Calculated lattice parameter a and band gap of crystals of space group P3m1 that contain selenium

The table below gives the lattice parameter a and band gap of 10 crystals of space group P3m1 that contain selenium, which I calculated with WC in SIESTA.

\begin{tabular}{lrr}
\hline
crystal & a (Å) & band gap (eV) \\
\hline
ZnBe3Se4 & 3.699 & 2.73 \\
Zn8Se3S5 & 3.854 & 1.56 \\
Mg2Zn2SeS3 & 3.971 & 2.00 \\
MgZnSeS & 4.013 & 1.70 \\
MgPb2Se2S & 4.130 & 0.45 \\
Mg3HgSeS3 & 4.134 & 1.35 \\
ZnCdTeSe & 4.323 & 0.74 \\
Mg3TeSe2 & 4.350 & 1.70 \\
Hg2TeSe & 4.516 & 0.00 \\
Ca3SiSe & 4.675 & 0.78 \\
\hline
\end{tabular}

At the top end of lattice parameter a is Ca3SiSe with 4.675 Å. At the bottom end is ZnBe3Se4 with 3.699 Å. Where the band gap is larger, the lattice parameter a tends to be smaller. The tendency does not hold for Mg3TeSe2 and MgPb2Se2S. Although Mg3TeSe2 has the larger band gap, 1.70 eV compared with 0.45 eV, its lattice parameter a of 4.350 Å is larger than the 4.130 Å of MgPb2Se2S.

I expect the band gaps from WC to be smaller than measured ones, as is usual for this method.